## Maximum atomic spin moment and volume per atom across crystals of space group Pnma

Using PBEsol as implemented in VASP, we obtain the maximum atomic spin moment and volume per atom of 7 crystals of space group Pnma, shown in the table.

\begin{tabular}{lrr}
\hline
crystal & max. spin moment of an atom (μB) & volume per atom (Å³) \\
\hline
LaFeO3 & 2.6 & 11.2 \\
NdGaO3 & 2.8 & 11.4 \\
Co2NiB & 1.1 & 9.0 \\
NbMnP & 0.9 & 12.7 \\
SrNiO2 & 1.0 & 12.3 \\
Co3C & 1.0 & 8.7 \\
Co2PdB & 1.2 & 10.1 \\
\hline
\end{tabular}

Knowing the maximum atomic spin moment of a crystal here says little about its volume per atom. For the 3 crystals that contain cobalt, we find a mean volume per atom of 9.3 Å³. The remaining crystals average 11.9 Å³.